Calculations with PET-OMat-S in UPET 0.3.1 give the elastic constant C12, shear modulus, mean nearest-neighbour distance and formation energy of the 18 crystals that contain cadmium shown in the table.

| crystal | structure | C12 (GPa) | shear modulus (GPa) | mean nearest-neighbour distance (Å) | formation energy (eV/atom) |
|---|---|---|---|---|---|
| V2CdC2 | P4mm | 92 | 22 | 2.039 | 0.1176 |
| Ti3CdN | Pm-3m | 99 | 69 | 2.267 | −0.8393 |
| CdCuS2 | P-4m2 | 41 | 14 | 2.355 | −0.3426 |
| Mg7CdTe2S6 | P3m1 | 37 | 16 | 2.512 | −1.1472 |
| MgCdSeS | P3m1 | 40 | 17 | 2.526 | −0.9676 |
| Al4CdPt | R-3m | 69 | 26 | 2.564 | −0.3513 |
| MgCd4Hg3Se4S4 | P3m1 | 40 | 16 | 2.584 | −0.5372 |
| Cd3Hg2SeS4 | R3m | 38 | 16 | 2.586 | −0.4321 |
| Cd4TeSeS2 | P3m1 | 36 | 15 | 2.626 | −0.5655 |
| LiInCdNi | F-43m | 60 | 37 | 2.762 | −0.2189 |
| MgCd4Te4Se | R3m | 28 | 13 | 2.799 | −0.5694 |
| Al7Cd | P4/mmm | 63 | 18 | 2.847 | 0.0717 |
| HgCdTe2 | P3m1 | 26 | 13 | 2.876 | −0.3059 |
| HgCdTe2 | R3m | 24 | 13 | 2.876 | −0.3072 |
| ScAlCdAu | F-43m | 83 | 19 | 2.917 | −0.3911 |
| CdPb3Se2S2 | R-3m | 45 | 17 | 2.966 | −0.5306 |
| K5Cd2As3 | I4/mmm | 16 | 12 | 3.216 | −0.2504 |
| CaCdSn2 | P4/mmm | 35 | 20 | 3.329 | −0.3865 |

Of the crystals listed, Ti3CdN has the highest elastic constant C12 (99 GPa) and K5Cd2As3 the lowest elastic constant C12 (16 GPa). In most cases the shear modulus is higher where the elastic constant C12 is higher. CdCuS2 departs from this: its elastic constant C12 is higher than that of CaCdSn2 (41 GPa against 35 GPa), yet its shear modulus is lower (14 GPa against 20 GPa). A second deviation occurs between ScAlCdAu and LiInCdNi, where the higher elastic constant C12 belongs to ScAlCdAu (83 GPa against 60 GPa) but the shear modulus of ScAlCdAu, 19 GPa, is lower than that of LiInCdNi, 37 GPa.